# Computed gap between filled and empty levels and maximum atomic spin moment for a set of point defects in crystals that contain oxygen

The following table reports calculated gap between filled and empty levels and maximum atomic spin moment for 7 point defects in crystals that contain oxygen, obtained with RPBE in SIESTA. The crystal structures used in these calculations had been relaxed beforehand with r2SCAN.

```
crystal    crystal structure                                      defect  gap between filled and empty levels (eV)  max. spin moment of an atom (μB)
BiFeO3                   R3c                  Mn-doped, cell of 30 atoms                                      0.34                              3.83
Zr2HfTiO8                I-4                Hf vacancy, cell of 47 atoms                                      0.42                              0.75
La2Ti2O7               Fd-3m           Li interstitial, cell of 45 atoms                                      0.00                              0.40
Mg2TiSiO6                 R3  Mg vacancy (site 2 of 2), cell of 39 atoms                                      0.00                              0.23
LaYTa2O8                  C2           Cu interstitial, cell of 25 atoms                                      0.07                              0.17
LaTa2AlO8                 C2  Ta vacancy (6-fold site), cell of 35 atoms                                      0.00                              0.14
ScGaCu2O4              P-3m1                  Hg-doped, cell of 32 atoms                                      0.00                              0.08
```

- Of all entries, the maximum atomic spin moment is largest for Mn-doped BiFeO3, at 3.83 μB, and smallest for Hg-doped ScGaCu2O4, at 0.08 μB.
- The maximum atomic spin moment and the gap between filled and empty levels are positively correlated: where the maximum atomic spin moment is larger, the gap between filled and empty levels is usually larger too.
- For the Li interstitial in La2Ti2O7 and the Cu interstitial in LaYTa2O8 the trend is reversed: the Li interstitial in La2Ti2O7 has the larger maximum atomic spin moment of the two (0.40 μB against 0.17 μB), while its gap between filled and empty levels is smaller (0.00 eV against 0.07 eV).